For 10 crystals that contain lithium, we calculated the band gaps with PBE, using FLEUR, and gathered the results in the table. The average atomic mass comes from the chemical formula rather than from the calculations.

```
crystal	structure	mean atomic mass (u)	band gap (eV)
NaLiBi2O6	Cmmm	54.39	0.000
Li2AgF3	P6_3/mcm	29.79	1.700
LiAgGe2B2	P-3m1	46.95	0.000
LiMgF3	cubic perovskite	17.65	3.595
LiNbO3	R-3c	29.57	2.502
LiBe2GeSn	P4/nmm	43.26	0.000
Li2GaPt	F-43m	69.67	0.000
LiCuOs2O6	R32	54.69	0.000
LiNbO2	P6_3/mmc	32.96	1.635
NaLi2F3	I4/mmm	15.64	7.320
```

Averaged over the 3 crystals that contain fluorine, the band gap is 4.205 eV. Averaged over all the others, it is 0.591 eV. Look down the table and a trend appears: crystals whose mean atomic mass is higher usually have a band gap that is smaller.